For 6 crystals that contain aluminium, I ran r2SCAN calculations in the unnamed code and collected the band gaps in the table below. All geometries come from an earlier relaxation with PBE. Unlike the other columns, the mean atomic mass comes from the formula, not from the calculations.

| crystal | band gap (eV) | mean atomic mass (u) |
|---|---|---|
| LaYAl2O6 (P4/mmm) | 3.649 | 37.78 |
| AlNiCu (Cm) | 0.000 | 49.74 |
| ScAlN2 (Pmn2_1) | 2.844 | 24.99 |
| AlGa5N6 (Cm) | 2.486 | 38.30 |
| Al5NiCu4 (C2/m) | 0.000 | 44.78 |
| Al7Co4Ag3 (P3m1) | 0.000 | 53.44 |

There is a tendency for the mean atomic mass to be lower where the band gap is larger. Compare LaYAl2O6 with ScAlN2: at 3.649 eV against 2.844 eV, the band gap of LaYAl2O6 is larger, while its mean atomic mass of 37.78 u is higher than the 24.99 u of ScAlN2.